# Values of band gaps for crystals of space group Pm that contain selenium

The following 9 crystals of space group Pm that contain selenium are shown with band gaps. The calculations used GLLB-SC and were run in GPAW. Before these calculations, all crystal structures had been relaxed with PBE+D3(BJ). The mean atomic mass is fixed by the formula. It is not an output of the calculations.

```
crystal,mean atomic mass (u),band gap (eV)
W3MoTe3Se5,118.76,1.07
Bi2Sb6Te10SeS,126.78,0.17
Sb4Se3S3,82.01,1.68
W2SeS3,90.47,1.35
TaVSe5,89.54,0.57
W2Mo2Se3S5,79.73,1.23
W2Mo2TeSe7,103.33,1.20
Bi4Sb4Te6Se3S3,121.08,0.55
ZrHfSe3S,89.78,0.95
```

Crystals with a higher mean atomic mass mostly have a smaller band gap. Compare W2Mo2TeSe7 and TaVSe5. The mean atomic mass is higher for W2Mo2TeSe7 (103.33 u) than for TaVSe5 (89.54 u). The band gap is larger for W2Mo2TeSe7 (1.20 eV) than for TaVSe5 (0.57 eV). The band gap is largest for Sb4Se3S3 (1.68 eV) and smallest for Bi2Sb6Te10SeS (0.17 eV). Of these crystals, 4 contain tungsten. Their mean band gap is 1.21 eV, against 0.78 eV for the others. W2SeS3 and TaVSe5 nearly match in mean atomic mass, at 90.47 u and 89.54 u. They differ clearly in band gap, at 1.35 eV and 0.57 eV. Not all of these crystals may be possible to make. The calculations do not show this. Some are known only on paper.